### Crystals of space group Cm: Debye temperature, bulk modulus and shear modulus

This table collects calculated values for 19 crystals of space group Cm. The properties shown are Debye temperature, bulk modulus and shear modulus, and every value comes from MACE-MPA-0 calculations in MACE.

| crystal | elastic Debye temperature (K) | bulk modulus (GPa) | shear modulus (GPa) |
|---|---|---|---|
| TaNbWAsP2 | 454 | 238 | 123 |
| Fe2Co3Ni6Ru | 461 | 187 | 88 |
| ZrW3Si4Ge | 394 | 186 | 87 |
| Co5Cu | 451 | 179 | 82 |
| Co2NiRuSi8 | 380 | 172 | 37 |
| Mg2Al3InO8 | 627 | 168 | 71 |
| CrWP4 | 511 | 156 | 99 |
| Mg5ZnAl3GaO12 | 543 | 152 | 47 |
| Al4CoPd4 | 350 | 135 | 49 |
| Ta3Si4Ge2C5 | 413 | 132 | 68 |
| ScGa2N3 | 500 | 130 | 61 |
| ScAlIn4N6 | 414 | 121 | 54 |
| Al8In2As5P5 | 376 | 82 | 36 |
| AlIn5P6 | 307 | 73 | 31 |
| Al8In2Sb4AsP5 | 316 | 68 | 30 |
| AlGa2In2As5 | 257 | 59 | 26 |
| Si2Ge2SnPb | 216 | 52 | 20 |
| Si4Ge4SnPb3 | 201 | 51 | 19 |
| Hg3SeS2 | 149 | 44 | 13 |

The crystal with the highest shear modulus is TaNbWAsP2 (123 GPa), and the one with the lowest shear modulus is Hg3SeS2 (13 GPa). Comparing any two crystals in the table, the one with the higher shear modulus will usually have the higher bulk modulus too. This is a general pattern rather than a rule without exceptions. We can see an exception when we compare Ta3Si4Ge2C5 with Co2NiRuSi8. Ta3Si4Ge2C5 has the higher shear modulus (68 GPa against 37 GPa), and yet its bulk modulus of 132 GPa is lower than the 172 GPa of Co2NiRuSi8. Let us look at one more case that does not follow the pattern. For CrWP4 the shear modulus is 99 GPa and for Co5Cu it is 82 GPa, so CrWP4 has the higher shear modulus. Even so, its bulk modulus of 156 GPa is lower than the value of 179 GPa for Co5Cu.